Calculation setup: mBJ, code VASP. The table gives minimum direct gaps for 10 crystals that contain arsenic. The structures had been relaxed with r2SCAN beforehand. Note on the mass column: it is determined by the formula and involves no calculation.

\begin{tabular}{lrr}
\hline
crystal & mean atomic mass (u) & minimum direct gap (eV) \\
\hline
BaAgAs (P6\_3/mmc) & 106.7 & 0.6 \\
CdSnAs2 (I-42d) & 95.2 & 0.3 \\
GaIn4As5 (I-4) & 90.4 & 0.7 \\
AlIn4As4P (Cm) & 81.7 & 1.0 \\
In5As2P3 (Cm) & 81.7 & 1.1 \\
Al2GaSb2As (Imm2) & 73.7 & 1.3 \\
Zn3As2 (P4\_2/nmc) & 69.2 & 0.7 \\
BeAl2SiAs4 (I-42m) & 48.8 & 1.9 \\
LaAl2AsO6 (R32) & 36.4 & 1.7 \\
BAsO4 (P3\_121) & 25.0 & 6.6 \\
\hline
\end{tabular}

Minimum direct gap ranges from 0.3 eV for CdSnAs2 to 6.6 eV for BAsO4. There is an inverse tendency between mean atomic mass and minimum direct gap. Where the mean atomic mass is higher, the minimum direct gap is mostly smaller. In5As2P3 goes against this: its mean atomic mass is higher than that of Zn3As2 (81.7 u against 69.2 u), yet its minimum direct gap is larger (1.1 eV against 0.7 eV).